# Band gap, lattice parameter a and maximum atomic spin moment calculated for crystals of space group F-43m that contain oxygen

This memo collects calculated band gap, lattice parameter a and maximum atomic spin moment for 8 crystals of space group F-43m that contain oxygen. The calculations were run with PBEsol in GPAW 26.7.0.

```
crystal     band gap (eV)  a (Å)  max. spin moment of an atom (μB)
SrCaFeBiO6           0.00  8.064                              2.42
BaFePbBiO6           0.00  8.206                              2.46
SrFePbBiO6           0.00  8.129                              2.44
KLaFeBiO6            0.00  8.084                              2.44
Co5O8                0.00  7.958                              2.49
CaNbCrPbO6           0.38  7.816                              2.50
SrNbCrPbO6           0.46  7.862                              2.51
BaNbCrPbO6           0.57  7.943                              2.53
```

The band gap and the lattice parameter a mostly move in opposite directions. A crystal with a larger band gap usually has a smaller lattice parameter a. Comparing BaNbCrPbO6 with CaNbCrPbO6 shows an exception. The band gap of BaNbCrPbO6 is larger (0.57 eV against 0.38 eV), while its lattice parameter a is larger (7.943 Å against 7.816 Å). The series CaNbCrPbO6 7.816 Å, SrNbCrPbO6 7.862 Å, BaNbCrPbO6 7.943 Å differs only in one element, taken further down the same group each time. Along it, the lattice parameter a increases steadily.

It should be kept in mind that some of these crystals exist only on paper. Calculations like these cannot show whether they can be made.